# Formation energy, density and volume per atom of crystals that contain niobium

We report here the formation energy, density and volume per atom of 8 crystals that contain niobium, as calculated at the PBEsol level in VASP. Unlike the other columns, the mean atomic mass is obtained from the formula rather than from the calculations.

| crystal | mean atomic mass (u) | formation energy (eV/atom) | density (g/cm³) | volume per atom (Å³) |
|---|---|---|---|---|
| TaNb3VN5 (Cm) | 58.06 | −1.3512 | 9.42 | 10.2 |
| Nb2MoN3 (C2/m) | 53.96 | −0.9248 | 8.65 | 10.4 |
| ZrHfTi2Nb2N6 (P3m1) | 52.94 | −1.7049 | 8.40 | 10.5 |
| Hf2NbN3 (P-3m1) | 81.98 | −1.7394 | 12.32 | 11.0 |
| Ta2NbV3C6 (P-6) | 56.64 | −0.0203 | 8.51 | 11.0 |
| NbMoSi3C5 (P3m1) | 33.32 | 0.0454 | 4.83 | 11.5 |
| BaNbNO2 (P4mm) | 55.25 | −2.4003 | 6.48 | 14.1 |
| NbVAsP (Imm2) | 62.44 | −0.8169 | 6.89 | 15.1 |

Crystals with a higher density generally have a smaller volume per atom. This tendency is not without exceptions. Hf2NbN3 has a higher density than Nb2MoN3 (12.32 g/cm³ against 8.65 g/cm³), yet its volume per atom is larger (11.0 Å³ against 10.4 Å³). Although Hf2NbN3 has the larger volume per atom, it is the denser of the two because its atoms are heavier on average, 81.98 u against 53.96 u for Nb2MoN3. At 15.1 Å³, the volume per atom of NbVAsP is the largest in the set. The smallest value, 10.2 Å³, belongs to TaNb3VN5.